Computed maximum atomic spin moment, change in volume per atom and maximum gap near the Fermi level for a set of point defects in crystals that contain sulfur

The maximum atomic spin moment, change in volume per atom and maximum gap near the Fermi level in this table belong to 17 point defects in crystals that contain sulfur and result from calculations with r2SCAN in VASP.

```
crystal,crystal structure,defect,max. spin moment of an atom (μB),change in volume (%),max. gap near the Fermi level (eV)
SiS2,I-42d,"Au-doped, cell of 24 atoms",0.13,2.511,2.376
AlAgS2,I-42d,"Cd-doped, cell of 32 atoms",0.05,1.794,2.292
Mg2SeS,P3m1,"As-doped, cell of 32 atoms",0.32,1.419,2.171
SnS2,Fd-3m,"P-doped, cell of 24 atoms",0.32,1.328,0.507
Mg3SeS2,P3m1,"P-doped, cell of 24 atoms",0.32,1.069,2.780
MgS,rock salt,3.7% As,0.28,0.910,2.546
ZnCd2SeS2,Imm2,"Au-doped, cell of 30 atoms",0.25,0.873,1.038
BeS,zinc blende,"Si-doped, cell of 54 atoms",0.41,0.819,1.466
ZnS,P6_3mc,"Rh-doped, cell of 36 atoms",1.80,0.372,0.830
Rb2TiCu2S4,P4_2/mcm,6.25% P,0.21,0.311,1.267
Cd3TeS2,Cmc2_1,"Sb-doped, cell of 36 atoms",0.25,0.056,0.696
AgGaS2,I-42d,"Fe-doped, cell of 32 atoms",3.67,-0.256,0.759
CuCSN,R3m,12.5% Co,1.78,-0.429,0.815
Hg3S2Cl2,I2_13,25% Se,0.42,-0.510,1.211
MgSc2S4,spinel,"Ti-doped, cell of 28 atoms",0.82,-1.021,1.182
Cd2HgSeS2,P3m1,"Mn-doped, cell of 24 atoms",4.39,-1.256,0.399
GeSnTeS,R3m,"Al-doped, cell of 28 atoms",0.14,-1.326,0.279
```

You can see a tendency for the change in volume per atom to be larger where the maximum gap near the Fermi level is larger. Hg3S2Cl2 with 25% Se and P-doped SnS2 go against the tendency. The maximum gap near the Fermi level of Hg3S2Cl2 with 25% Se is larger (1.211 eV, compared with 0.507 eV), and still its change in volume per atom is smaller: -0.510 % compared with 1.328 %. Au-doped SiS2 has the largest change in volume per atom in the table, 2.511 %, and Al-doped GeSnTeS has the smallest, -1.326 %.